Below are the ionisation energy, minimum direct gap and electron affinity of 8 films that contain silver. None of these numbers comes from experiment. They were all calculated in CP2K 2026.2 at the PBE+D3(BJ) level. A note on structures. These were relaxed with PBEsol before the calculations here.

```
crystal	crystal structure	film	ionisation energy (eV)	minimum direct gap (eV)	electron affinity (eV)
LiAgF4(001)	P2_1/c	8.1 Å	9.078	1.2	7.860
AgGaS2(110)	I-42d	8.0 Å	5.978	1.9	4.166
AlInAg2Se4(100)	I-4	12.0 Å	5.731	0.6	5.294
CuAgBr2(11-20)	R3m	8.1 Å	5.278	1.0	4.265
Ag2O(111)	Pn-3m	13.6 Å	4.938	0.3	4.675
LiAgTe(110)	half-Heusler	11.5 Å	4.351	1.1	3.202
LaZnAgAs2(11-20)	P3m1	6.4 Å	3.807	0.5	3.449
KAgTe(100)	P4/nmm	9.4 Å	3.238	0.8	2.467
```

In this set, LiAgF4(001) has the largest electron affinity: 7.860 eV. KAgTe(100) lies at the other end, with 2.467 eV. A rough rule holds in this set. A higher ionisation energy tends to come with a larger electron affinity. Treat it as a tendency only. Not every pair follows the trend. For AgGaS2(110) the ionisation energy is 5.978 eV and the electron affinity is 4.166 eV. For Ag2O(111) they are 4.938 eV and 4.675 eV. So AgGaS2(110) has the higher ionisation energy, but its electron affinity is smaller.